Computed lattice parameter a and density of crystals with the rock-salt structure

Calculations with PBEsol+D3(BJ), run in the unnamed plane-wave code, gave the lattice parameter a and density of 10 crystals with the rock-salt structure, which are listed in the table. Unlike the other columns, the mean atomic mass did not come from the calculations. It followed directly from the formula.

| crystal | a (Å) | density (g/cm³) | mean atomic mass (u) |
|---|---|---|---|
| LaBi | 6.46 | 8.55 | 173.94 |
| PbSe | 6.02 | 8.70 | 143.09 |
| PbS | 5.83 | 8.02 | 119.63 |
| SnSe | 5.87 | 6.49 | 98.84 |
| HfN | 4.47 | 14.28 | 96.25 |
| BaS | 6.26 | 4.59 | 84.70 |
| ZrN | 4.52 | 7.57 | 52.62 |
| ScS | 5.08 | 3.89 | 38.51 |
| CoO | 4.25 | 6.47 | 37.47 |
| NaCl | 5.50 | 2.34 | 29.22 |

Of the crystals in the table, LaBi had the largest lattice parameter a, at 6.46 Å, and CoO the smallest lattice parameter a, at 4.25 Å. A larger lattice parameter a tended to go with a higher mean atomic mass in this set. Against this tendency, BaS had a larger lattice parameter a than PbS (6.26 Å against 5.83 Å) but a mean atomic mass that was lower (84.70 u against 119.63 u).